# Table of band gaps for crystals that contain germanium

I calculated the band gaps of 11 crystals that contain germanium with HSE06@PBE, using GPAW, and the table lists the results. The structures used here had been relaxed beforehand with PBEsol, not with the method of the calculations themselves. Of the quantities listed, only the mean atomic mass is not a calculated value, because it is given by the formula.

| crystal | structure | mean atomic mass (u) | band gap (eV) |
|---|---|---|---|
| Li2GeO3 | Cmc2_1 | 22 | 5.6 |
| MgGeO2 | P3m1 | 32 | 1.7 |
| Li4GeSn3N4O4 | P1 | 36 | 3.2 |
| Ge3SnO8 | R-3 | 39 | 2.7 |
| HfSiGe2O8 | P2/m | 40 | 3.8 |
| HfGe2SnO8 | Cmm2 | 48 | 3.6 |
| GeSn2N4 | R3m | 52 | 1.4 |
| CdGeN2 | R-3m | 53 | 1.2 |
| Ge2SeS | R-3m | 64 | 0.0 |
| Rb2Ge2Br3Cl3 | P-4m2 | 66 | 0.9 |
| Ge3SnSe8 | P-4 | 81 | 2.2 |

A larger band gap mostly goes with a lower mean atomic mass in this table. The tendency does not hold for HfGe2SnO8 and MgGeO2: with 3.6 eV the band gap of HfGe2SnO8 is larger than the 1.7 eV of MgGeO2, while the mean atomic mass of HfGe2SnO8, 48 u, is higher than that of MgGeO2, 32 u. Ge3SnSe8 and CdGeN2 depart from the tendency as well. Although Ge3SnSe8 has the larger band gap of the two (2.2 eV versus 1.2 eV), its mean atomic mass (81 u) is higher than that of CdGeN2 (53 u). I find the largest band gap for Li2GeO3 and the smallest for Ge2SeS, at 5.6 eV and 0.0 eV respectively. A mean band gap of 3.4 eV for the 6 crystals that contain oxygen stands against a mean of 1.1 eV for all others.